The table below lists the electron affinity and surface energy of 17 films with (100) faces, all calculated with r2SCAN+rVV10 in the unnamed code.

```
crystal,crystal structure,film,electron affinity (eV),surface energy (J/m²)
InHO2(100),Pmn2_1,16.7 Å,4.391,1.58
HfTiO4(100),C2/m,10.3 Å,3.514,1.27
BeO(100),P4_2/mnm,11.5 Å,0.780,1.22
LaZnPO(100),P4/nmm,8.0 Å,2.540,1.16
Ca4As2O(100),I4/mmm,11.2 Å,2.839,1.15
Al4GaP5(100),Imm2,7.8 Å,4.229,1.13
ZrTiO4(100),Pmma,5.8 Å,4.057,1.07
Mg2AlAgS4(100),I-42m,11.3 Å,4.513,1.07
WO3(100),P4/ncc,5.2 Å,5.521,1.07
Ca4P2O(100),I4/mmm,9.0 Å,2.039,1.04
Ga3As2P(100),I-4m2,8.0 Å,4.031,0.90
BaSrCa2Sb2O(100),I4mm,4.8 Å,1.568,0.85
TiGeO4(100),Cmmm,6.4 Å,4.913,0.79
Sr3SiO(100),Pnma,14.1 Å,1.720,0.76
GaAg2BS4(100),I-4,5.5 Å,3.795,0.72
Li3PS4(100),I-42m,13.9 Å,3.505,0.63
PbSe2(100),I4/mcm,6.4 Å,4.934,0.50
```

At the upper end of the range of electron affinity lies WO3(100) with 5.521 eV, and at the lower end BeO(100) with 0.780 eV. No clear relation between the surface energy and the electron affinity is apparent in this table.